**Computed maximum atomic spin moment and maximum gap near the Fermi level for a set of point defects in crystals that contain lithium**

The entries of the following table give the maximum atomic spin moment and maximum gap near the Fermi level of 12 point defects in crystals that contain lithium, as computed with PBEsol in CP2K. Before these calculations, the structures were relaxed with a different method, PBE.

```
crystal     crystal structure                                                                       defect  max. spin moment of an atom (μB)  max. gap near the Fermi level (eV)
Li2ZrTeO6                  R3                                                   Nb-doped, cell of 40 atoms                             0.163                                 2.5
Li2S                     Immm  Li-on-S antisite, +3.6% biaxial strain in the (110) plane, cell of 24 atoms                             0.278                                 0.9
LiIO3                    P6_3                                                  I vacancy, cell of 29 atoms                             0.384                                 1.5
LiNbO3                    R-3                                                   Pb-doped, cell of 40 atoms                             0.457                                 2.5
KNaLi2Se2                P4mm                                 25% P, +1% biaxial strain in the (001) plane                             0.718                                 1.4
Li2GeTeO6                  R3                                                 Te vacancy, cell of 39 atoms                             0.758                                 1.0
Li2TiWO6                   R3                                          Li-on-Ti antisite, cell of 40 atoms                             0.759                                 2.2
NaLiBrCl                  R3m          S-doped, −1.5% biaxial strain in the (0001) plane, cell of 28 atoms                             0.770                                 3.6
Li2BrCl                P4/mmm                                             H interstitial, cell of 33 atoms                             0.770                                 2.0
BaLi4Se2I2             P4/mmm                                                   Bi-doped, cell of 36 atoms                             0.823                                 0.3
Li8HfO6                   R-3                                                                      16.7% N                             0.867                                 3.8
Li2TaNbO6                  R3                                                 Ta vacancy, cell of 39 atoms                             1.029                                 2.0
```

Neither a rising nor a falling tendency of the maximum atomic spin moment with the maximum gap near the Fermi level can be made out in these data. Among all entries, the largest maximum atomic spin moment is found for the Ta vacancy in Li2TaNbO6 and the smallest maximum atomic spin moment for Nb-doped Li2ZrTeO6, with values of 1.029 μB and 0.163 μB respectively.